### Crystals of four elements: formation energy and mean nearest-neighbour distance

This table gives formation energy and mean nearest-neighbour distance for 9 crystals of four elements, all values calculated with PBEsol in Quantum ESPRESSO.

```
crystal    structure  formation energy (eV/atom)  mean nearest-neighbour distance (Å)
CaCoAgAs2      I-4m2                      -0.327                               2.6276
CsKPbO3       P2_1/m                      -1.303                               2.3365
Nb2InCoS2         Pm                      -0.566                               2.3195
ZrNbCN        P4/nmm                      -1.287                               2.2066
HfTaNbN3        P3m1                      -1.426                               2.1961
Ta2MoCN2       P-6m2                      -0.800                               2.1873
HfTiNO           R3m                      -2.214                               2.1470
SrTaSbO6       F-43m                      -2.417                               2.0575
ZnIn2SiO6     P4/mmm                      -1.378                               1.9458
```

The formation energy ranges from -2.417 eV/atom for SrTaSbO6 to -0.327 eV/atom for CaCoAgAs2. Formation energy and mean nearest-neighbour distance tend to rise together, a higher formation energy mostly going with a larger mean nearest-neighbour distance. The tendency does not hold for Ta2MoCN2 and CsKPbO3: the formation energy of Ta2MoCN2 is higher (-0.800 eV/atom against -1.303 eV/atom), while its mean nearest-neighbour distance is smaller (2.1873 Å against 2.3365 Å). Crystals that contain oxygen, 4 in number, average a formation energy of -1.828 eV/atom, the others -0.881 eV/atom.